# Calculated mean nearest-neighbour distance, density of states near the Fermi level, density and formation energy of crystals that contain calcium

For 8 crystals that contain calcium, the mean nearest-neighbour distance, density of states near the Fermi level, density and formation energy come from calculations with PBEsol in VASP 6.6.1. The table collects them.

```
crystal            mean nearest-neighbour distance (Å)  DOS within 0.2 eV of the Fermi level (states/eV per atom)  density (g/cm³)  formation energy (eV/atom)
CaVSi (P4/nmm)                                   2.652                                                       0.69            3.342                      -0.366
CaNi2Si2 (I4/mmm)                                2.438                                                       0.58            4.754                      -0.695
CaTa2Pb2 (P4/nmm)                                2.937                                                       1.40           11.082                       0.622
CaGe2 (P6/mmm)                                   2.764                                                       0.39            4.534                      -0.422
CaAg2SiO4 (I-42m)                                1.906                                                       0.03            5.468                      -1.837
CaSnBi2 (P4/mmm)                                 3.387                                                       0.55            8.398                      -0.434
Ca3GaN3 (P4/mmm)                                 2.098                                                       0.23            3.474                      -0.809
CaLaBi (I4/mmm)                                  3.302                                                       0.87            6.627                      -0.778
```

The formation energy and the density of states near the Fermi level tend to rise together. A higher formation energy usually comes with a higher density of states near the Fermi level. CaGe2 and CaLaBi go against this. CaGe2 has a higher formation energy (-0.422 eV/atom against -0.778 eV/atom), yet its density of states near the Fermi level is lower (0.39 states/eV per atom against 0.87 states/eV per atom). Of all crystals in the table, CaTa2Pb2 has the highest density of states near the Fermi level and CaAg2SiO4 the lowest.